## Calculated volume per atom, maximum atomic spin moment and effective electron mass of crystals that contain fluorine

This table contains volume per atom, maximum atomic spin moment and effective electron mass of 6 crystals that contain fluorine. The values come from PBEsol+U calculations run in SIESTA.

```
crystal,volume per atom (Å³),max. spin moment of an atom (μB),electron mass (mₑ)
NiF2 (rutile),11.1,1.8,2.01
CsRbKCrF6 (F-43m),17.4,2.8,2.65
KNaMnF4 (I4mm),15.5,4.6,0.55
RbKMnF4 (I4mm),17.0,4.6,0.50
KMnTlF4 (I4mm),16.8,4.7,0.65
CsKMnF4 (I4mm),18.0,4.7,0.47
```

The effective electron mass ranges from 0.47 mₑ for CsKMnF4 to 2.65 mₑ for CsRbKCrF6. Where the effective electron mass is larger, the maximum atomic spin moment is usually smaller. Compared with RbKMnF4, KMnTlF4 has a larger effective electron mass (0.65 mₑ against 0.50 mₑ) but a larger maximum atomic spin moment (4.7 μB against 4.6 μB), contrary to the tendency.